The formation energy and Debye temperature in the following table were computed in VASP 6.6.1 with PBE, for 9 crystals of space group Cmmm. The mean atomic mass needs no calculation of this kind, since it follows from the formula of each crystal.

```
crystal    formation energy (eV/atom)  elastic Debye temperature (K)  mean atomic mass (u)
IrRu3O8                       -1.0030                          534.0                    52
VAlO4                         -2.5188                          823.2                    24
Hf2AlGa                       -0.3641                          301.3                   113
TaCrO4                        -2.4620                          553.2                    49
HfSiO4                        -2.9163                          648.5                    45
LiZr2InNi                     -0.2236                          300.2                    73
MgZnSe2                       -0.9370                          204.2                    62
ZrSiO4                        -2.8305                          758.4                    31
VGaO4                         -1.9945                          650.6                    31
```

The Debye temperature ranges from 204.2 K for MgZnSe2 to 823.2 K for VAlO4. There is a general tendency for the Debye temperature to fall as the mean atomic mass rises, though not in every case. Compare Hf2AlGa and MgZnSe2: the mean atomic mass is higher for Hf2AlGa (113 u, against 62 u), but the Debye temperature is higher (301.3 K, against 204.2 K).